**Calculated Poisson's ratio and Debye temperature of crystals that contain tantalum**

All entries in the table come from PBEsol calculations in VASP and give the Poisson's ratio and Debye temperature of 10 crystals that contain tantalum.

| crystal | structure | Poisson's ratio | elastic Debye temperature (K) |
|---|---|---|---|
| TaFe2W | Heusler | 0.393 | 287 |
| MgTa2O6 | Amm2 | 0.370 | 237 |
| TaFe3 | Fm-3m | 0.328 | 408 |
| LuYTa2O8 | P2 | 0.293 | 421 |
| TaSiC2 | P3m1 | 0.292 | 513 |
| Ta6CN2 | P-31m | 0.291 | 427 |
| Ta3NbN4 | C2 | 0.202 | 663 |
| Ta2Al3Cu | R-3m | 0.202 | 492 |
| TaSbO4 | Pc | 0.195 | 362 |
| Hf3TaB8 | P6/mmm | 0.161 | 706 |

In most cases, the higher the Poisson's ratio, the lower the Debye temperature. Compared with TaSbO4, TaSiC2 has a higher Poisson's ratio (0.292 versus 0.195) and yet a higher Debye temperature (513 K versus 362 K). MgTa2O6 sits at the bottom of the Debye temperature range with 237 K, and Hf3TaB8 at the top with 706 K.